The maximum gap near the Fermi level and substitution energy in this table rest on calculations with r2SCAN+D3(BJ) in VASP and cover 9 point defects in crystals that contain chlorine.

```
crystal    crystal structure                      defect  max. gap near the Fermi level (eV)  substitution energy (eV)
Bi2BrClO2               P4mm  Cd-doped, cell of 24 atoms                               2.921                       1.9
CdCl2                  P-4m2  Cu-doped, cell of 24 atoms                               2.342                       2.2
MgZnCl4                P-4m2  Li-doped, cell of 24 atoms                               4.793                       3.2
BeCl2                   Ibam   O-doped, cell of 30 atoms                               5.970                       1.1
AlClO                   Pmmn   F-doped, cell of 24 atoms                               3.158                       3.4
SbI3Cl8                  P-1  Se-doped, cell of 36 atoms                               0.730                       1.4
ZrI2Cl2                 P2/c  Br-doped, cell of 30 atoms                               2.399                       0.4
ZrCl4                   P2/c  Br-doped, cell of 30 atoms                               3.664                       0.4
CaCl2                   R-3m  Br-doped, cell of 48 atoms                               5.683                       0.4
```

The table places O-doped BeCl2 at the top in maximum gap near the Fermi level with 5.970 eV and Se-doped SbI3Cl8 at the bottom with 0.730 eV. In these crystals, the substitution energy does not follow the maximum gap near the Fermi level in any clear way.

The defects considered are neutral. Their energies take the pure elements as the reservoir for exchanged atoms.